# Table of maximum shift of a host atom and defect formation energy for point defects in crystals that contain indium

This table collects calculated maximum shift of a host atom and defect formation energy for 12 point defects in crystals that contain indium. The method throughout is PET-MAD-S 1.6, and the program is UPET.

| crystal | crystal structure | defect | max. shift of a host atom (Å) | defect formation energy (eV) |
|---|---|---|---|---|
| ScInN2 | R-3m | In-on-Sc antisite, cell of 28 atoms | 0.0 | 4.810 |
| ScAl2InN4 | R3m | In-on-Sc antisite, cell of 32 atoms | 0.0 | 4.916 |
| LuMgGa3In3 | P-4m2 | Mg-on-Lu antisite, cell of 32 atoms | 0.0 | 1.524 |
| GaIn4AsP4 | R3m | As-on-P antisite (site 1 of 4), cell of 30 atoms | 0.1 | 0.039 |
| Al5InAs6 | P-3m1 | As vacancy (site 3 of 3), cell of 35 atoms | 0.2 | 1.632 |
| AlIn2P3 | P-3m1 | P vacancy (next to 3 Al and 3 In), cell of 23 atoms | 0.2 | 0.191 |
| InTe | rock salt | In interstitial, cell of 33 atoms | 0.4 | 1.463 |
| GaInBAs3 | P3m1 | In vacancy, cell of 23 atoms | 0.5 | 2.177 |
| AlGaIn4P6 | Cm | H interstitial, cell of 37 atoms | 0.5 | 1.039 |
| Ga2InAu2 | P6_3/mmc | B interstitial, cell of 31 atoms | 0.7 | 2.464 |
| InBiS3 | P2_1/m | In vacancy, cell of 29 atoms | 1.3 | 3.758 |
| Ga3InSb4 | P-43m | In interstitial, cell of 33 atoms | 2.6 | 1.637 |

The highest defect formation energy in the table belongs to the In-on-Sc antisite in ScAl2InN4 (4.916 eV). The lowest defect formation energy belongs to the As-on-P antisite in GaIn4AsP4 (0.039 eV). Sorting the table by the defect formation energy leaves the maximum shift of a host atom without any clear pattern. A similar defect formation energy does not guarantee a similar maximum shift of a host atom. For the As vacancy in Al5InAs6 and the In interstitial in Ga3InSb4 the defect formation energy is 1.632 eV and 1.637 eV, while the maximum shift of a host atom is 0.2 Å and 2.6 Å. The defects are neutral, and their energies are for atoms exchanged with the pure elements.